Calculated values of gap between filled and empty levels and maximum atomic spin moment are given for 7 point defects in crystals that contain oxygen. All calculations were carried out in VASP at the r2SCAN+D4 level. Prior to these calculations, all structures were relaxed with PBEsol.

```
crystal	crystal structure	defect	gap between filled and empty levels (eV)	max. spin moment of an atom (μB)
Al3NO3	R-3m	N vacancy, cell of 55 atoms	0.880	0.183
CsCuO	Cmcm	12.5% F	0.455	0.216
LiAlO2	R-3m	Al vacancy, cell of 27 atoms	0.000	0.369
In2CdO4	spinel	Cd vacancy, cell of 27 atoms	0.223	0.422
Mg4Zn3O7	R-3m	11.1% Au	0.659	0.469
MgZnO2	P4/mmm	Cu-doped, −1.5% biaxial strain in the (001) plane, cell of 32 atoms	0.664	0.630
SiO2	P3_121	Si vacancy, cell of 26 atoms	0.745	0.830
```

The maximum atomic spin moment and the gap between filled and empty levels appear to be unrelated for the crystals listed here.